Crystals that contain gold: Young's modulus and transverse speed of sound

I calculated the Young's modulus and transverse speed of sound of 15 crystals that contain gold with PBE. The program used was SIESTA 5.4.2. The results are collected in the table. The mean atomic mass column was not calculated. It comes from the formula of each crystal.

```
crystal               Young's modulus (GPa)  mean atomic mass (u)  transverse speed of sound (km/s)
K2AgAuO4 (P-1)                         69.1                 55.88                             2.143
MgAu (CsCl type)                       94.3                110.64                             1.874
LuAu (CsCl type)                      115.6                185.97                             1.763
La2ZnAu (P4/mmm)                       59.0                135.04                             1.619
InNiAu2 (Pmmm)                         98.6                141.86                             1.597
Li3AuI4 (I4/mmm)                       30.1                 90.67                             1.478
La2MgAu2Sn (P3m1)                      41.7                135.80                             1.342
In2Au (antifluorite)                   45.5                142.20                             1.333
CuAu3 (Cu3Au type)                     75.3                163.61                             1.282
AlAu3 (Cu3Au type)                     66.9                154.47                             1.261
ZnAu3 (Cu3Au type)                     62.4                164.07                             1.180
Au3Pd (Cu3Au type)                     62.9                174.33                             1.146
CsAu (CsCl type)                       19.5                164.94                             1.085
RbAu (CsCl type)                       18.0                141.22                             1.069
CsAu3O2 (P-3m1)                        13.5                125.97                             0.806
```

Crystals with a higher transverse speed of sound tend to have a higher Young's modulus as well. This is a general trend and not a strict rule. The trend does not hold for La2ZnAu and CuAu3. La2ZnAu has a transverse speed of sound of 1.619 km/s, while CuAu3 has 1.282 km/s. However, La2ZnAu has a Young's modulus of 59.0 GPa, which is lower than the 75.3 GPa of CuAu3. The table spans values of the Young's modulus from 13.5 GPa to 115.6 GPa. The top value is found for LuAu. The bottom value is found for CsAu3O2.